**Crystals that contain sulfur: calculated band gap and density**

The following table reports calculated band gap and density for 16 crystals that contain sulfur, obtained with r2SCAN in VASP 6.6.1.

```
crystal             band gap (eV)  density (g/cm³)
Nb2BiSbS4 (P-3m1)           0.000             6.20
Cd4PbSe2S3 (I4mm)           0.000             6.62
W2MoS9 (P-3m1)              0.000             4.11
La2SnS2N2 (P-6m2)           0.000             5.65
MgSnS2 (P4/mmm)             0.000             4.02
Ni4Sb3S5 (R3)               0.000             6.25
In2GeTe2S2 (Imm2)           0.000             5.62
CuPtTeS (I-4m2)             0.000             9.51
HfTiSn2S8 (C2/m)            0.505             4.40
In2Se2S (Cm)                0.648             4.82
Ca2Pb2BiSbS (I4mm)          0.893             6.27
ScInB2S6 (R-3)              1.620             3.19
AlInS3 (Cm)                 1.974             3.75
GaAsS4 (I-4)                2.138             3.13
Mg3ZnSeS3 (Pmm2)            3.283             2.88
MgS (P4_2/mnm)              4.080             1.99
```

Among the crystals considered, CuPtTeS has the highest density (9.51 g/cm³), whereas MgS has the lowest density (1.99 g/cm³). For the majority of entries, a crystal whose density is higher than that of another has a smaller band gap.

Comparing Ca2Pb2BiSbS and W2MoS9 shows a deviation from this behaviour, since Ca2Pb2BiSbS combines a higher density (6.27 g/cm³ against 4.11 g/cm³) with a band gap that is larger (0.893 eV against 0.000 eV). The mean density is 2.96 g/cm³ among the 3 crystals that contain magnesium and 5.35 g/cm³ among the remaining ones.